### A table of crystals of the CsCl type with their Grüneisen parameter and product of resistivity and mean free path

The table below lists the Grüneisen parameter and product of resistivity and mean free path of 6 crystals of the CsCl type, all calculated with PBEsol in Quantum ESPRESSO.

| crystal | Grüneisen parameter at 300 K | resistivity × mean free path (×10⁻¹⁶ Ω m²) |
|---|---|---|
| NbMo | 1.59 | 6.2 |
| LaHg | 1.49 | 10.0 |
| MgAu | 2.32 | 8.8 |
| HfOs | 1.67 | 22.4 |
| TiRu | 1.67 | 14.5 |
| TiOs | 1.68 | 18.1 |

Of all the crystals listed, HfOs has the largest product of resistivity and mean free path, 22.4 ×10⁻¹⁶ Ω m², while NbMo has the smallest, 6.2 ×10⁻¹⁶ Ω m². In this set of crystals, knowing the Grüneisen parameter tells us little about the product of resistivity and mean free path.